### Calculated maximum shift of a host atom, defect formation energy, gap between filled and empty levels and outward shift of the neighbours for a set of point defects in crystals that contain carbon

For 11 point defects in crystals that contain carbon, maximum shift of a host atom, defect formation energy, gap between filled and empty levels and outward shift of the neighbours were calculated with PBE in GPAW 26.7.0 and are tabulated below.

| crystal | crystal structure | defect | max. shift of a host atom (Å) | defect formation energy (eV) | gap between filled and empty levels (eV) | mean outward shift of neighbours (Å) |
|---|---|---|---|---|---|---|
| GeSiC2 | R3m | Ge-on-C antisite (next to 1 Ge and 3 Si), cell of 28 atoms | 0.278 | 3.091 | 1.251 | 0.275 |
| SiPbC2 | P-4m2 | Pb-on-Si antisite, cell of 32 atoms | 0.313 | 3.036 | 0.953 | 0.312 |
| Si5SnC6 | P3m1 | Sn-on-Si antisite (site 4 of 5), cell of 48 atoms | 0.212 | 2.630 | 0.906 | 0.177 |
| Si5Ge3C2 | C2 | Ge-on-Si antisite (site 2 of 3), cell of 30 atoms | 0.036 | 0.050 | 0.586 | 0.036 |
| CaPbB4C4 | I422 | Ca-on-Pb antisite, cell of 40 atoms | 0.117 | −3.710 | 0.426 | −0.075 |
| SiGe2C3 | Cm | Si-on-C antisite (site 3 of 3), cell of 36 atoms | 0.295 | 0.731 | 0.034 | 0.290 |
| Si3GeC2 | C2 | C-on-Ge antisite, cell of 36 atoms | 0.365 | −1.629 | 0.000 | −0.314 |
| Si7Ge2C3 | Cm | C vacancy (site 2 of 3), cell of 35 atoms | 0.460 | 0.325 | 0.000 | −0.094 |
| Si6Ge5C | Pmm2 | C-on-Si antisite (site 4 of 4), cell of 48 atoms | 0.311 | 1.879 | 0.000 | −0.303 |
| Si4SnC5 | P3m1 | C vacancy (site 3 of 5), cell of 29 atoms | 0.163 | 0.162 | 0.000 | −0.102 |
| HfSiC2 | R3m | Hf vacancy, cell of 27 atoms | 0.219 | 7.003 | 0.000 | 0.005 |

Gap between filled and empty levels and outward shift of the neighbours tend to increase together across the table. An exception is the Sn-on-Si antisite in Si5SnC6: its gap between filled and empty levels is larger than that of the Si-on-C antisite in SiGe2C3 (0.906 eV against 0.034 eV), yet its outward shift of the neighbours is smaller (0.177 Å against 0.290 Å). The outward shift of the neighbours ranges from −0.314 Å for the C-on-Ge antisite in Si3GeC2 to 0.312 Å for the Pb-on-Si antisite in SiPbC2.

All defects are neutral. Their energies are for atom exchange with the pure elements.